The values in the table are computed ones: the substitution energy and change in volume per atom of 8 gallium-doped crystals, from r2SCAN runs in VASP 6.6.1.

| crystal | crystal structure | defect | substitution energy (eV) | change in volume (%) |
|---|---|---|---|---|
| Si5Ge6Sn | Pm | Ga-doped, cell of 24 atoms | 0.11 | 0.511 |
| Mg | fcc | Ga-doped, cell of 27 atoms | -0.26 | -1.443 |
| RuO2 | P4_2/mnm | Ga-doped, cell of 24 atoms | -1.42 | -0.334 |
| Al3BiSbAs | P3m1 | Ga-doped, cell of 24 atoms | 0.13 | -0.165 |
| HgZnTe2 | P6_3mc | Ga-doped, cell of 32 atoms | 1.00 | 1.216 |
| Si | R-3 | Ga-doped, cell of 32 atoms | 0.58 | 0.042 |
| Mo3Si | Fm-3m | Ga-doped, cell of 32 atoms | 0.61 | 0.562 |
| Al2O3 | R-3c | Ga-doped, cell of 40 atoms | 3.33 | 0.914 |

Among these crystals, Ga-doped Mg has the smallest change in volume per atom, -1.443 %, while Ga-doped HgZnTe2 has the largest change in volume per atom, 1.216 %. Crystals with a higher substitution energy tend to have a larger change in volume per atom as well, though this is not a strict rule. Compare Ga-doped Mg with Ga-doped RuO2. Although Ga-doped Mg has a higher substitution energy (-0.26 eV versus -1.42 eV), its change in volume per atom is smaller (-1.443 % versus -0.334 %).